# Computed density of states near the Fermi level, formation energy and mean nearest-neighbour distance for crystals of three elements

The density of states near the Fermi level, formation energy and mean nearest-neighbour distance of the 6 crystals of three elements in the following table are calculated values, obtained with r2SCAN as implemented in VASP.

| crystal | structure | DOS within 0.2 eV of the Fermi level (states/eV per atom) | formation energy (eV/atom) | mean nearest-neighbour distance (Å) |
|---|---|---|---|---|
| Ti2CN | R-3m | 0.32 | −1.5495 | 2.1392 |
| CuGeP2 | I-42d | 0.49 | −0.0794 | 2.2715 |
| Pt2SiGe | Pmma | 0.17 | −0.4781 | 2.4651 |
| LiMoSe2 | R-3m | 0.76 | −0.6470 | 2.6159 |
| Cu5AuSn2 | Pmm2 | 0.25 | 0.0167 | 2.6375 |
| Ag3SbTe4 | C2/m | 0.41 | −0.0710 | 2.8633 |

- At one end of the range stands Ag3SbTe4, whose mean nearest-neighbour distance of 2.8633 Å is the largest in the table, and at the other end Ti2CN, with 2.1392 Å.
- There is a general tendency for the mean nearest-neighbour distance to be larger in crystals whose formation energy is higher.
- This is not without exceptions. CuGeP2, whose formation energy of −0.0794 eV/atom is higher than that of LiMoSe2 (−0.6470 eV/atom), has a mean nearest-neighbour distance of 2.2715 Å, which is smaller than the 2.6159 Å of LiMoSe2.